## Table of minimum direct gap, ionisation energy, surface energy and mean nearest-neighbour distance for films with (11-20) faces

The table lists the minimum direct gap, ionisation energy, surface energy and mean nearest-neighbour distance of 8 films with (11-20) faces, calculated with PBEsol in the unnamed plane-wave code.

```
crystal             crystal structure   film  minimum direct gap (eV)  ionisation energy (eV)  surface energy (J/m²)  mean nearest-neighbour distance (Å)
MgZn3O4(11-20)                    R3m  4.8 Å                      1.8                     5.7                   1.16                                1.883
AlAgS2(11-20)                    P3m1  8.7 Å                      1.4                     5.8                   0.45                                2.318
AlP(11-20)                   wurtzite  9.7 Å                      1.8                     5.8                   0.91                                2.336
Al4GaSbAs4(11-20)                 R3m  4.1 Å                      1.8                     5.4                   0.60                                2.421
Ga2In3As3P2(11-20)                R3m  6.2 Å                      0.6                     5.1                   0.64                                2.467
Ga2In3As2P3(11-20)                R3m  6.1 Å                      0.6                     5.1                   0.68                                2.469
AlIn4Sb2P3(11-20)                 R3m  8.6 Å                      1.0                     5.0                   0.54                                2.533
ZnSnSbAs(11-20)                   R3m  8.5 Å                      0.5                     4.7                   0.54                                2.542
```

Crystals with a larger mean nearest-neighbour distance mostly have a lower ionisation energy. The trend fails for AlP(11-20) against MgZn3O4(11-20): AlP(11-20) leads in mean nearest-neighbour distance (2.336 Å against 1.883 Å), but its ionisation energy is higher (5.8 eV against 5.7 eV). The mean nearest-neighbour distance ranges from 1.883 Å for MgZn3O4(11-20) up to 2.542 Å for ZnSnSbAs(11-20).